## Computed minimum direct gaps in crystals with the cubic perovskite structure that contain oxygen

This table gives calculated values of the minimum direct gaps for 9 crystals with the cubic perovskite structure that contain oxygen. The calculations used HSEsol as implemented in VASP. The calculations start from structures that had already been relaxed with PBE. The mean atomic mass in the table is not a result of the calculations but follows directly from the chemical formula.

```
crystal	minimum direct gap (eV)	mean atomic mass (u)
BaSnO3	2.2	60.8
PbTiO3	2.7	60.6
TiGeO3	3.1	33.7
BaTiO3	3.2	46.6
PbZrO3	3.4	69.3
HfPbO3	3.4	86.7
CaTiO3	3.8	27.2
LaAlO3	4.9	42.8
SrHfO3	5.5	62.8
```

Knowing the mean atomic mass of a crystal in this table says little about its minimum direct gap.